Crystals that contain gallium compared by elastic constant C33, Young's modulus and maximum zone-centre phonon frequency without LO shift

For 9 crystals that contain gallium, elastic constant C33, Young's modulus and maximum zone-centre phonon frequency without LO shift were calculated with SevenNet-0+D3(BJ) in SevenNet and are tabulated below.

| crystal | structure | C33 (GPa) | Young's modulus (GPa) | max. phonon at Γ, no LO shift (cm⁻¹) |
|---|---|---|---|---|
| Ga2InBiO6 | P-3m1 | 239 | 145 | 621.0 |
| Ga7InS8 | P3m1 | 45 | 41 | 336.3 |
| ZnGaTlO4 | R3m | 206 | 111 | 596.8 |
| Ga8Se5S3 | P3m1 | 37 | 35 | 307.2 |
| YAl2GaN4 | P-42m | 227 | 155 | 678.7 |
| Ga4BiSb3 | P-4m2 | 63 | 41 | 193.7 |
| Ga2Tl2TeSe3 | P3m1 | 31 | 20 | 211.1 |
| Ga4TeSeS2 | R3m | 27 | 30 | 294.4 |
| Al4GaSb2P3 | R3m | 115 | 60 | 442.7 |

YAl2GaN4 has the highest maximum zone-centre phonon frequency without LO shift (678.7 cm⁻¹), Ga4BiSb3 the lowest (193.7 cm⁻¹). Crystals with a higher maximum zone-centre phonon frequency without LO shift mostly have a higher Young's modulus as well. One departure: Ga4TeSeS2 exceeds Ga4BiSb3 in maximum zone-centre phonon frequency without LO shift (294.4 cm⁻¹ against 193.7 cm⁻¹), while its Young's modulus of 30 GPa is lower than the 41 GPa of Ga4BiSb3. A mean maximum zone-centre phonon frequency without LO shift of 270.9 cm⁻¹ holds for the 3 crystals that contain selenium, compared with 478.2 cm⁻¹ for the others.